The 12 crystals of space group P2/m below are listed with their transverse speed of sound and longitudinal speed of sound, computed by SevenNet-l3i5 in SevenNet.

```
crystal	transverse speed of sound (km/s)	longitudinal speed of sound (km/s)
Sc2AlInN4	4.0	7.467
YAl2InN4	3.9	7.264
Co3Cu5	2.6	5.566
LuScF6	2.8	5.352
Mn3FeSb4	2.1	3.432
FeCoNiPd	2.6	5.474
GaInAg2O4	2.2	4.846
HfZn4SnO8	2.9	5.785
Co4NiCu2Pt	2.6	5.281
CuAgAu2Sn4	1.3	3.054
NiMo	2.2	5.561
Al7Co5Pt2	2.6	5.657
```

Crystals with a higher transverse speed of sound tend to have a higher longitudinal speed of sound. Counter to this, Co4NiCu2Pt combines a higher transverse speed of sound than NiMo (2.6 km/s against 2.2 km/s) with a lower longitudinal speed of sound (5.281 km/s against 5.561 km/s).